## Table of band gap, electron affinity and ionisation energy for films that contain germanium

The band gap, electron affinity and ionisation energy in this table were calculated for 10 films that contain germanium with PBE+D3(BJ). The calculations were run in VASP 6.6.1. The crystal structures had been relaxed with PBE before these calculations.

| crystal | crystal structure | film | band gap (eV) | electron affinity (eV) | ionisation energy (eV) |
|---|---|---|---|---|---|
| SrCaGe(001) | Pnma | 18.4 Å | 0.15 | 2.372 | 2.5 |
| Ge5Sn5H4(110) | – | 11 Å, H-capped, H at the surface | 0.33 | 4.142 | 4.5 |
| Ge2SnPb(11-20) | P3m1 | 4.5 Å | 0.37 | 4.214 | 4.6 |
| SnGeSiC(11-20) | P3m1 | 3.8 Å | 0.75 | 3.988 | 4.7 |
| ZnGeP2(110) | I-42d | 5.8 Å | 0.33 | 5.074 | 5.4 |
| Ge3N4(0001) | P6_3/m | 6.2 Å | 1.08 | 5.107 | 6.2 |
| Ge2N2O(010) | Cmc2_1 | 8.8 Å | 1.55 | 5.026 | 6.6 |
| GeSnO4(100) | P-42_1m | 9.3 Å | 1.49 | 6.459 | 7.9 |
| SiGeO4(001) | P2_1 | 21.4 Å | 2.54 | 5.523 | 8.1 |
| GeO2(0001) | P3_221 | 9.6 Å | 3.45 | 4.819 | 8.3 |

Among these crystals, GeO2(0001) has the highest ionisation energy, at 8.3 eV, and SrCaGe(001) the lowest, at 2.5 eV. In general, the band gap tends to be larger where the ionisation energy is higher, though not in every case. Not every pair follows the pattern. For ZnGeP2(110) and Ge2SnPb(11-20), the ionisation energies are 5.4 eV and 4.6 eV, so ZnGeP2(110) has the higher ionisation energy, yet the band gaps are 0.33 eV and 0.37 eV, and the band gap of ZnGeP2(110) is the smaller one.